Crystals that contain germanium: minimum optical phonon frequency, maximum zone-centre phonon frequency without LO shift and volume per atom

This page collects calculated minimum optical phonon frequency, maximum zone-centre phonon frequency without LO shift and volume per atom for 7 crystals that contain germanium. The calculations were carried out in GPAW 26.7.0 at the LDA level.

```json
[
  {"crystal": "Fe2CoGe", "structure": "F-43m", "min. optical phonon at Γ (cm⁻¹)": 224, "max. phonon at Γ, no LO shift (cm⁻¹)": 271.31, "volume per atom (Å³)": 10.841},
  {"crystal": "LiTlGe", "structure": "half-Heusler", "min. optical phonon at Γ (cm⁻¹)": 153, "max. phonon at Γ, no LO shift (cm⁻¹)": 229.44, "volume per atom (Å³)": 21.192},
  {"crystal": "SrGe2", "structure": "CdI2 type", "min. optical phonon at Γ (cm⁻¹)": 125, "max. phonon at Γ, no LO shift (cm⁻¹)": 228.91, "volume per atom (Å³)": 23.956},
  {"crystal": "CaScGeH", "structure": "P-6m2", "min. optical phonon at Γ (cm⁻¹)": 90, "max. phonon at Γ, no LO shift (cm⁻¹)": 1159.45, "volume per atom (Å³)": 18.079},
  {"crystal": "SiGe2Sn", "structure": "P-4m2", "min. optical phonon at Γ (cm⁻¹)": 57, "max. phonon at Γ, no LO shift (cm⁻¹)": 377.19, "volume per atom (Å³)": 24.026},
  {"crystal": "GePbTeSe", "structure": "R3m", "min. optical phonon at Γ (cm⁻¹)": 57, "max. phonon at Γ, no LO shift (cm⁻¹)": 155.96, "volume per atom (Å³)": 26.400},
  {"crystal": "GeSnTe2", "structure": "Cm", "min. optical phonon at Γ (cm⁻¹)": 40, "max. phonon at Γ, no LO shift (cm⁻¹)": 150.51, "volume per atom (Å³)": 27.613}
]
```

A tendency can be seen for the volume per atom to be smaller in crystals whose minimum optical phonon frequency is higher. An exception is found for LiTlGe and CaScGeH: the minimum optical phonon frequency of LiTlGe is higher (153 cm⁻¹ against 90 cm⁻¹), yet its volume per atom is larger (21.192 Å³ against 18.079 Å³). Volumes calculated with LDA are usually slightly smaller than measured, which makes the densities slightly too high.